### Lattice parameter b, density and mean nearest-neighbour distance, crystals of space group C222 that contain oxygen

The table below holds lattice parameter b, density and mean nearest-neighbour distance for 16 crystals of space group C222 that contain oxygen. All values were calculated with MACE-MPA-0+D3(BJ) using MACE 0.3.16.

| crystal | b (Å) | density (g/cm³) | mean nearest-neighbour distance (Å) |
|---|---|---|---|
| Si2CO6 | 8.1920 | 2.590 | 1.4881 |
| Hf2SnO6 | 10.4916 | 4.323 | 1.9407 |
| Zr3GeO8 | 10.4612 | 4.790 | 1.9998 |
| Zr2HfSiO8 | 10.1766 | 5.549 | 1.9271 |
| Zr3HfO8 | 10.6843 | 5.499 | 2.0820 |
| ZrHf2TiO8 | 10.3898 | 6.349 | 2.0142 |
| Zr2HfTiO8 | 10.4685 | 5.383 | 2.0272 |
| Zr2GeO6 | 10.1873 | 2.841 | 1.8520 |
| Si2SnO6 | 9.5834 | 3.079 | 1.6555 |
| Zr2HfSnO8 | 10.6938 | 5.835 | 2.0757 |
| Ti2GeO6 | 9.6793 | 2.576 | 1.7763 |
| HfSi2O6 | 9.8713 | 3.613 | 1.6563 |
| Hf3TiO8 | 10.3273 | 7.332 | 2.0119 |
| Zr2HfGeO8 | 10.4129 | 5.746 | 1.9950 |
| Y2TaNbO8 | 11.2232 | 5.330 | 2.0285 |
| Ge2SnO6 | 9.7450 | 3.600 | 1.7686 |

- Of all entries, Zr3HfO8 has the largest mean nearest-neighbour distance and Si2CO6 the smallest (2.0820 Å and 1.4881 Å).
- In most rows a larger lattice parameter b goes with a larger mean nearest-neighbour distance.
- Hf2SnO6 and ZrHf2TiO8 go against the trend. Lattice parameter b: 10.4916 Å and 10.3898 Å. Mean nearest-neighbour distance: 1.9407 Å and 2.0142 Å, so the mean nearest-neighbour distance of Hf2SnO6 is smaller.
- HfSi2O6 against Ti2GeO6 is a further case. The lattice parameter b of HfSi2O6 is larger (9.8713 Å against 9.6793 Å), while its mean nearest-neighbour distance, at 1.6563 Å, is smaller than the 1.7763 Å found for Ti2GeO6.
- Group series Zr2HfSiO8 1.9271 Å, Zr2HfGeO8 1.9950 Å, Zr2HfSnO8 2.0757 Å: mean nearest-neighbour distance goes up at each step.